# Minimum direct gaps: crystals that contain cadmium

We calculated the minimum direct gaps of 9 crystals that contain cadmium with LDA, using FLEUR MaX-R8.1. The table collects the results. The crystal structures were relaxed beforehand with PBEsol, a different method from the one used here. Unlike the other columns, the mean atomic mass is taken from the formula alone.

| crystal | mean atomic mass (u) | minimum direct gap (eV) |
|---|---|---|
| ZnCdSe2 (P3m1) | 83.9 | 0.5 |
| Mg3CdO4 (Pm-3m) | 31.2 | 3.0 |
| CdTiO3 (Pnma) | 41.7 | 2.1 |
| CdS (zinc blende) | 72.2 | 0.9 |
| CdTiO3 (Imma) | 41.7 | 2.0 |
| Al2CdSe4 (I-4) | 68.9 | 1.9 |
| Cd3TeSeS (Imm2) | 96.0 | 0.3 |
| TiCdSb2S6 (R3) | 59.6 | 0.9 |
| ZnCd2SeS2 (I-4m2) | 72.2 | 0.8 |

Crystals with a larger minimum direct gap mostly have a lower mean atomic mass. Compare Al2CdSe4 and TiCdSb2S6. The minimum direct gap of Al2CdSe4 is larger, 1.9 eV against 0.9 eV, but its mean atomic mass is higher: 68.9 u against 59.6 u. Split the table: 3 crystals contain oxygen. Their mean minimum direct gap is 2.4 eV, against 0.9 eV for the rest.